Calculated formation energy, volume per atom and Young's modulus of crystals of space group Immm

The formation energy, volume per atom and Young's modulus of 14 crystals of space group Immm were calculated with PET-MAD-S 1.6 in UPET 0.3.1 and are listed below.

```json
[
  {"crystal": "Zr2HfTi2N5", "formation energy (eV/atom)": -1.93, "volume per atom (Å³)": 11.10, "Young's modulus (GPa)": 345},
  {"crystal": "Sc6InN7", "formation energy (eV/atom)": -1.89, "volume per atom (Å³)": 11.46, "Young's modulus (GPa)": 360},
  {"crystal": "Zr3CN2", "formation energy (eV/atom)": -1.73, "volume per atom (Å³)": 12.45, "Young's modulus (GPa)": 375},
  {"crystal": "Hf2NbCN2", "formation energy (eV/atom)": -1.50, "volume per atom (Å³)": 11.64, "Young's modulus (GPa)": 348},
  {"crystal": "ZrHf4C5", "formation energy (eV/atom)": -1.11, "volume per atom (Å³)": 12.63, "Young's modulus (GPa)": 407},
  {"crystal": "ZrHfB4", "formation energy (eV/atom)": -1.08, "volume per atom (Å³)": 10.03, "Young's modulus (GPa)": 449},
  {"crystal": "Nb3CN2", "formation energy (eV/atom)": -1.03, "volume per atom (Å³)": 11.07, "Young's modulus (GPa)": 305},
  {"crystal": "Hf2TaC3", "formation energy (eV/atom)": -1.03, "volume per atom (Å³)": 11.95, "Young's modulus (GPa)": 397},
  {"crystal": "MgHfB4", "formation energy (eV/atom)": -0.63, "volume per atom (Å³)": 9.74, "Young's modulus (GPa)": 330},
  {"crystal": "Na2Au3", "formation energy (eV/atom)": -0.34, "volume per atom (Å³)": 22.53, "Young's modulus (GPa)": 46},
  {"crystal": "VPd2", "formation energy (eV/atom)": -0.27, "volume per atom (Å³)": 14.09, "Young's modulus (GPa)": 207},
  {"crystal": "Hg2SnS3", "formation energy (eV/atom)": -0.23, "volume per atom (Å³)": 21.99, "Young's modulus (GPa)": 36},
  {"crystal": "VMo3", "formation energy (eV/atom)": -0.11, "volume per atom (Å³)": 15.07, "Young's modulus (GPa)": 238},
  {"crystal": "Ga2InN3", "formation energy (eV/atom)": -0.05, "volume per atom (Å³)": 10.49, "Young's modulus (GPa)": 300}
]
```

In most cases, the crystal with the higher formation energy has the lower Young's modulus. An exception: the formation energy of ZrHfB4 is higher than that of Zr2HfTi2N5 (-1.08 eV/atom against -1.93 eV/atom), but its Young's modulus is higher (449 GPa against 345 GPa).